Crystals that contain selenium: calculated mean nearest-neighbour distance, elastic constant C44 and elastic constant C12

Below are mean nearest-neighbour distance, elastic constant C44 and elastic constant C12 for 17 crystals that contain selenium. All numbers come from PET-OMat-S calculations run in UPET.

```
crystal     structure  mean nearest-neighbour distance (Å)  C44 (GPa)  C12 (GPa)
Sc4Se3S         Pm-3m                               2.7106       15.5      30.13
Sn5Se4S          R-3m                               2.9990       39.3      27.13
FeCo8Se8        Fm-3m                               2.2894       36.9      64.30
Ni2SeS            R3m                               2.2907       44.8      63.40
KGdIr2Se6      P4/mmm                               2.6578       12.0      56.77
Pb7Se3S4         R-3m                               3.0367       38.6      26.62
Sn3TeSe2        P-3m1                               3.0630       39.2      24.94
Cd3SeS2          P3m1                               2.5880       14.4      38.13
FeSe        NiAs type                               2.5635       17.0      99.79
MgSc4MnSe8      F-43m                               2.6018       27.0      48.35
MnCdSe2           R3m                               2.5812       11.4      38.00
LaTlSe2          R-3m                               3.1206       20.4      19.90
Pd4Se3S5           R3                               2.3003       12.2      76.91
Zn3Te2Se         P3m1                               2.5793       19.1      30.07
Zn5Hg3Se8        P3m1                               2.5234       18.7      36.49
CdNiTeSe          R3m                               2.4744        7.8      42.52
InAgSe2        P4/nmm                               2.7603        7.8      42.67
```

Crystals with a higher elastic constant C12 mostly have a smaller mean nearest-neighbour distance, though not in every case. KGdIr2Se6 and Zn5Hg3Se8 go against this: KGdIr2Se6 has the higher elastic constant C12 (56.77 GPa against 36.49 GPa), yet its mean nearest-neighbour distance is larger, 2.6578 Å against 2.5234 Å. The mean nearest-neighbour distance ranges from 2.2894 Å for FeCo8Se8 to 3.1206 Å for LaTlSe2.